Crystals that contain silver: formation energy, bulk modulus and shear modulus

The table lists the formation energy, bulk modulus and shear modulus of 13 crystals that contain silver, all calculated with PET-OMat-S in UPET.

```
crystal      structure  formation energy (eV/atom)  bulk modulus (GPa)  shear modulus (GPa)
AgMo3       Cu3Au type                        0.41              203.50                82.81
Cu3AgPt2          P3m1                       −0.07              163.10                60.17
CeCo3Ag2        P6/mmm                        0.14              109.34                45.96
Cu2AgRh           Pmm2                        0.17              138.15                44.05
Cu3AgPt             Cm                       −0.02              144.29                34.69
NiCuAgSn          Pmmm                        0.01              112.78                34.34
Cu4Ag3          I4/mmm                        0.05              110.81                27.22
Cu2AgSn           Pmm2                        0.05               90.22                24.52
ZnAg3             Cmmm                       −0.04               86.38                22.46
Cd4Cu7Ag          Amm2                        0.03               91.65                22.04
Al2CuAgTe4         I-4                       −0.35               46.16                18.59
SrAg2Se2         P-3m1                       −0.88               49.04                14.20
Zn3Ag3Ge2         Pmm2                        0.08               74.46                11.61
```

Of the crystals in the table, AgMo3 had the highest shear modulus, at 82.81 GPa, and Zn3Ag3Ge2 the lowest, at 11.61 GPa. Where the shear modulus was higher, the bulk modulus was usually higher too. CeCo3Ag2 and Cu3AgPt went against this. With a shear modulus of 45.96 GPa, CeCo3Ag2 exceeded Cu3AgPt, at 34.69 GPa, yet the bulk modulus of CeCo3Ag2 was 109.34 GPa and thus lower than the 144.29 GPa of Cu3AgPt. In the comparison of Al2CuAgTe4 with Zn3Ag3Ge2, the tendency was broken as well. The shear modulus of Al2CuAgTe4 was higher than that of Zn3Ag3Ge2 (18.59 GPa against 11.61 GPa), but its bulk modulus was lower (46.16 GPa against 74.46 GPa).